The rows hold 10 crystals that contain scandium. Their Young's modulus, elastic constant C33 and elastic constant C44 are calculated values, obtained with PBEsol in VASP.

```
crystal            Young's modulus (GPa)  C33 (GPa)  C44 (GPa)
ScSbO4 (I-4)                          13      20.89       2.70
ScAsO4 (I-4)                          18      26.62       4.62
ScInBi2O6 (R-3)                      141     137.66      45.60
Sc2SnPbO6 (R3)                       157     196.55      55.99
ScAl2N3 (P3m1)                       163     374.17      27.94
ScZn2PN4 (I-4)                       187     271.00      85.37
ScAl3O6 (R-3)                        274     306.08      80.57
YSc2InN4 (I4/mmm)                    302     339.75     126.28
Mg3ScB8 (P6/mmm)                     336     314.86      92.90
ScC2 (P6/mmm)                        416     337.57     157.71
```

- Elastic constant C44 and Young's modulus go together, as a rule. A higher elastic constant C44 mostly comes with a higher Young's modulus.
- ScInBi2O6 and ScAl2N3 go against this. ScInBi2O6 has the higher elastic constant C44 (45.60 GPa against 27.94 GPa) but the lower Young's modulus (141 GPa against 163 GPa).
- The mean Young's modulus is 121 GPa for the 5 crystals that contain oxygen, and 281 GPa for the rest.